Calculated minimum optical phonon frequency and lattice parameter a of crystals with the spinel structure that contain selenium

For 12 crystals with the spinel structure that contain selenium, the minimum optical phonon frequency and lattice parameter a were calculated with MACE-MPA-0 using MACE. The results are given below.

```
crystal   min. optical phonon at Γ (cm⁻¹)   a (Å)
CaNi2Se4                               40  10.824
V2ZnSe4                               −54  10.637
ZnCo2Se4                               96  10.225
Y2CdSe4                                50  11.870
Y2MnSe4                                45  11.659
Y2ZnSe4                                48  11.572
CaFe2Se4                               61  10.757
CaMn2Se4                               52  11.211
CaY2Se4                                48  12.069
ZnFe2Se4                               77  10.235
Y2MgSe4                                49  11.725
LiTi2Se4                              −36  10.743
```

Within this set, the lattice parameter a does not follow the minimum optical phonon frequency in any clear way. The highest minimum optical phonon frequency in the table belongs to ZnCo2Se4, at 96 cm⁻¹. The lowest minimum optical phonon frequency belongs to V2ZnSe4, at −54 cm⁻¹. Negative entries in the phonon frequency table denote imaginary frequencies. Where they occur, the structure is not stable in the given form.